### Table of band gaps for crystals with the rock-salt structure

This table gives band gaps for 6 crystals with the rock-salt structure. None of these values are measured. They come from revPBE calculations carried out in FLEUR. All structures used here were first relaxed with r2SCAN. Unlike the other columns, the mean atomic mass follows from the chemical formula and needs no calculation. The band gaps here come from revPBE, which usually gives smaller values than measurement.

| crystal | band gap (eV) | mean atomic mass (u) |
|---|---|---|
| PbSe | 0.44 | 143 |
| PbTe | 0.85 | 167 |
| LiH | 3.12 | 4 |
| PbS | 0.51 | 120 |
| BaSe | 2.11 | 108 |
| SrSe | 2.33 | 83 |

Of all the crystals listed, LiH has the largest band gap, at 3.12 eV. The smallest value belongs to PbSe, at 0.44 eV. The mean atomic mass and the band gap tend to move in opposite directions here: a higher mean atomic mass usually comes with a smaller band gap. Compare PbTe with PbSe. Although PbTe has the higher mean atomic mass (167 u versus 143 u), its band gap of 0.85 eV is larger than the 0.44 eV of PbSe. Take the series PbS 0.51 eV, PbSe 0.44 eV, PbTe 0.85 eV. Only one element is exchanged, going down its group, yet the band gap goes up at some steps and down at others.